We begin with a table of 11 crystals of space group P4/nmm, giving the Fermi velocity and lattice parameter a of each as calculated with PBEsol in the program GPAW.

| crystal | mean Fermi velocity (×10⁵ m/s) | a (Å) |
|---|---|---|
| CuAg | 10.894 | 2.79 |
| CuSn | 9.288 | 3.12 |
| TiGe | 4.477 | 3.49 |
| CoAg | 3.854 | 2.72 |
| FeCo | 3.718 | 2.44 |
| CoCu | 3.319 | 2.51 |
| FeNi | 2.973 | 2.45 |
| NiPd | 2.704 | 2.66 |
| TiNi | 2.062 | 3.06 |
| TiCo | 2.058 | 3.01 |
| MnFe | 2.000 | 2.77 |

The highest Fermi velocity in the table belongs to CuAg, at 10.894 ×10⁵ m/s, and the lowest to MnFe, at 2.000 ×10⁵ m/s. Knowing the lattice parameter a of a crystal in this table tells us little about its Fermi velocity.

Of the crystals listed, 3 contain copper. Their mean Fermi velocity is 7.834 ×10⁵ m/s, against 2.981 ×10⁵ m/s for the others. With lattice parameters a of 2.79 Å and 2.77 Å, CuAg and MnFe are close in lattice parameter a. Their Fermi velocities, however, are 10.894 ×10⁵ m/s and 2.000 ×10⁵ m/s respectively.